**Computed volume per atom and minimum direct gap for a set of crystals of three elements**

We report the volume per atom and minimum direct gap of 12 crystals of three elements, calculated at the LDA level with Quantum ESPRESSO. The mean atomic mass listed in the table is obtained from the composition alone and not from the calculations.

```
crystal   structure  mean atomic mass (u)  volume per atom (Å³)  minimum direct gap (eV)
KNbO3          Amm2                 36.00                 12.43                    2.539
InB2N3         P3m1                 29.74                  8.46                    0.546
ZrPCl         P-4m2                 52.55                 20.29                    0.595
MgHgSe2        P3m1                 95.71                 26.65                    0.184
Ge2TeS           Cm                 76.23                 22.18                    0.374
CuSbBr4        P2/m                 84.15                 26.14                    0.792
Sn2Se3S        P3m1                 84.40                 23.67                    0.795
ZrNCl          R-3m                 46.89                 16.54                    2.080
SrSnO2         P4mm                 59.58                 15.88                    1.228
AlGa2As3       P3m1                 65.20                 22.16                    0.754
AlGaO3          R3c                 28.94                  8.89                    4.270
CsYO2          P4mm                 63.45                 19.93                    0.482
```

A higher mean atomic mass is, for the most part, accompanied by a larger volume per atom. InB2N3 and AlGaO3 run counter to this tendency. The mean atomic mass of InB2N3 (29.74 u) exceeds that of AlGaO3 (28.94 u), whereas the volume per atom of InB2N3 (8.46 Å³) is smaller than that of AlGaO3 (8.89 Å³).

Averaged over the 4 crystals that contain oxygen, the volume per atom is 14.28 Å³. For the other crystals the mean is 20.76 Å³. MgHgSe2 shows the largest volume per atom of the set (26.65 Å³). At the other end lies InB2N3, with 8.46 Å³. LDA generally yields volumes slightly smaller than measured, and hence densities that are slightly too high.